Calculations with PW91 in GPAW gave band gaps for 7 crystals that contain hydrogen. The results are listed below. Before these calculations, the structures had been relaxed with r2SCAN. The column for mean atomic mass is not a result of the calculations. It is taken from the formula.

```
crystal   structure  band gap (eV)  mean atomic mass (u)
GaGePbH        P3m1            0.0                    88
BaGaGeH        P3m1            0.2                    70
SrGaGeH        P3m1            0.5                    58
TiTeH2O6        R-3            1.8                    27
SrCaOsH6      F-43m            2.6                    36
ZrTeH2O6        R-3            2.6                    32
HfTeH2O6        R-3            2.8                    40
```

HfTeH2O6 has the largest band gap in the table, 2.8 eV. The smallest band gap belongs to GaGePbH, with 0.0 eV. Sorted by mean atomic mass, the crystals show a mostly falling band gap. A crystal with a higher mean atomic mass usually has a smaller band gap. Compare HfTeH2O6 and TiTeH2O6. For HfTeH2O6, the mean atomic mass is 40 u, for TiTeH2O6 it is 27 u. So the mean atomic mass of HfTeH2O6 is higher. But the band gap of HfTeH2O6, 2.8 eV, is larger than that of TiTeH2O6, 1.8 eV. Split the table by whether the crystals contain germanium. The 3 that do have a mean band gap of 0.2 eV. The others have a mean of 2.5 eV. Going down the group, the band gap rises steadily: TiTeH2O6 1.8 eV, ZrTeH2O6 2.6 eV, HfTeH2O6 2.8 eV. The band gaps here come from PW91. Such band gaps are usually smaller than measured ones.